What we had here were 12 elemental crystals, and for each of them we calculated the density of states near the Fermi level, mean nearest-neighbour distance and density with LAK, using VASP.

| crystal | structure | DOS within 0.2 eV of the Fermi level (states/eV per atom) | mean nearest-neighbour distance (Å) | density (g/cm³) |
|---|---|---|---|---|
| Au | hcp | 0.28 | 2.99 | 16.9 |
| Sn | P6_3/mmc | 0.02 | 2.91 | 5.2 |
| Ir | P4_2/mnm | 1.07 | 2.68 | 21.5 |
| Ru | Fmm2 | 0.80 | 2.61 | 11.8 |
| Co | fcc | 0.63 | 2.54 | 8.5 |
| Sn | diamond | 0.03 | 2.91 | 5.2 |
| Zn | hcp | 0.21 | 2.68 | 7.2 |
| Ga | fcc | 0.37 | 2.97 | 6.3 |
| Ru | hcp | 0.81 | 2.68 | 11.9 |
| Mo | fcc | 1.27 | 2.86 | 9.6 |
| Cu | P6_3/mmc | 0.30 | 2.58 | 8.6 |
| Sb | Pm-3m | 0.48 | 3.17 | 6.4 |

Of all the crystals, Mo had the highest density of states near the Fermi level, 1.27 states/eV per atom, and Sn (P6_3/mmc) had the lowest density of states near the Fermi level, 0.02 states/eV per atom. We saw density of states near the Fermi level follow density in the main, so that a higher density usually went with a higher density of states near the Fermi level. Take Au and Co. Au had a higher density (16.9 g/cm³ vs. 8.5 g/cm³) but a lower density of states near the Fermi level (0.28 states/eV per atom vs. 0.63 states/eV per atom), which went against the trend.